The table below lists the change in volume per atom and distance to the site's neighbours of 10 point defects in crystals that contain germanium, as calculated with PBEsol in GPAW 26.7.0.

| crystal | crystal structure | defect | change in volume (%) | mean distance to neighbours (Å) |
|---|---|---|---|---|
| Hf3Ge2 | P4/mbm | 16.7% Zr | 0.452 | 2.790 |
| Ge3N4 | P6_3/m | 6.25% S | 5.480 | 2.259 |
| WSiGe | I4mm | 20% V | -0.953 | 2.623 |
| Si2Ge | P3m1 | 25% Ga | 0.234 | 2.477 |
| Ge | diamond | 12.5% As | 2.694 | 2.525 |
| Si3Ge5Sn2 | R3m | 25% Ga | -2.505 | 2.450 |
| CsGeBr3 | R3m | Ga-doped, cell of 35 atoms | -1.446 | 2.740 |
| Si3Ge9Sn4 | P3m1 | 25% In | -0.308 | 2.634 |
| Ge3Sn | P-3m1 | P-doped, cell of 32 atoms | -1.463 | 2.500 |
| CeNi2Ge2 | I4/mmm | 25% Ga | 0.597 | 2.405 |

Within this set, the distance to the site's neighbours does not follow the change in volume per atom in any recognizable way. The extremes of the distance to the site's neighbours in this set are Hf3Ge2 with 16.7% Zr, at 2.790 Å, and Ge3N4 with 6.25% S, at 2.259 Å, the former being the largest and the latter the smallest.